Below are formation energy, band gap and volume per atom of 20 crystals that contain gallium. The values come from AM05 calculations run in SIESTA 5.4.2.

```
crystal      structure  formation energy (eV/atom)  band gap (eV)  volume per atom (Å³)
Ga2BN3              R3                     −0.7050          2.611                  9.43
Ga2O3             R-3c                     −1.8417          2.422                  9.92
Sc2AlGaN4          P-1                     −1.4329          0.925                 10.18
GaCu3N           Pm-3m                      0.2345          0.000                 12.12
NbGaO4           I-4m2                     −2.3526          1.782                 12.41
AlGa3H12          R-3m                      0.1484          0.485                 12.46
ScGaN2            P3m1                     −1.2026          2.190                 12.91
AlGa3In4N8          Pm                     −0.4148          0.517                 13.48
Li2Ga5          P4/mbm                     −0.1830          0.000                 16.43
AlGa4As2P3         R3m                     −0.3946          1.245                 21.66
Ga4SbAsP2           Pm                     −0.2652          0.291                 23.18
Al3GaTe2Se2         C2                     −0.2066          0.000                 24.99
GaIn10Pb            C2                      0.0197          0.000                 26.00
Ga3Sb2As         I-4m2                     −0.1834          0.000                 27.17
GaAuTeSe           R3m                     −0.1057          0.000                 28.25
Al2GaInTe4        I222                     −0.1898          0.000                 28.42
Ga3InSb3As        P3m1                     −0.1245          0.000                 29.12
GaInSbAs           R3m                     −0.1573          0.000                 29.20
AlGa2Sb3            Cm                     −0.1240          0.156                 29.38
NaGa2AgTe4         I-4                     −0.3689          0.745                 32.71
```

As a rule, the formation energy is lower in crystals whose band gap is larger. Compare AlGa3H12 and Al3GaTe2Se2: band gap is 0.485 eV and 0.000 eV, formation energy is 0.1484 eV/atom and −0.2066 eV/atom. So AlGa3H12 has the larger band gap but the higher formation energy.